For 7 films with (11-20) faces, the surface energy and mean nearest-neighbour distance were calculated with PET-MAD-S 1.6+D3(BJ) using UPET 0.3.1, and the results are gathered in the following table.

| crystal | crystal structure | film | surface energy (J/m²) | mean nearest-neighbour distance (Å) |
|---|---|---|---|---|
| CdHgTeS(11-20) | P3m1 | 4.5 Å | 0.3 | 2.533 |
| ZnHgTeSe(11-20) | R3m | 4.4 Å | 0.3 | 2.509 |
| Zn5Te3Se2(11-20) | R3m | 4.2 Å | 0.4 | 2.472 |
| Al5SbAs3P(11-20) | R3m | 6.1 Å | 0.9 | 2.422 |
| Al2SbP(11-20) | R3m | 6.2 Å | 0.8 | 2.415 |
| Al4C3(11-20) | R-3m | 5.0 Å | 2.3 | 1.933 |
| InAlN2(11-20) | P3m1 | 6.6 Å | 1.8 | 1.896 |

Of all the crystals listed, CdHgTeS(11-20) shows the largest mean nearest-neighbour distance (2.533 Å), while the smallest mean nearest-neighbour distance belongs to InAlN2(11-20) (1.896 Å). Broadly speaking, the mean nearest-neighbour distance falls as the surface energy rises in this set, so that crystals with a higher surface energy mostly show a smaller mean nearest-neighbour distance. The comparison between Al5SbAs3P(11-20) and Al2SbP(11-20) does not fit this picture. The surface energy of Al5SbAs3P(11-20) is 0.9 J/m², higher than the 0.8 J/m² of Al2SbP(11-20), but the mean nearest-neighbour distance of Al5SbAs3P(11-20) is larger, at 2.422 Å compared with 2.415 Å.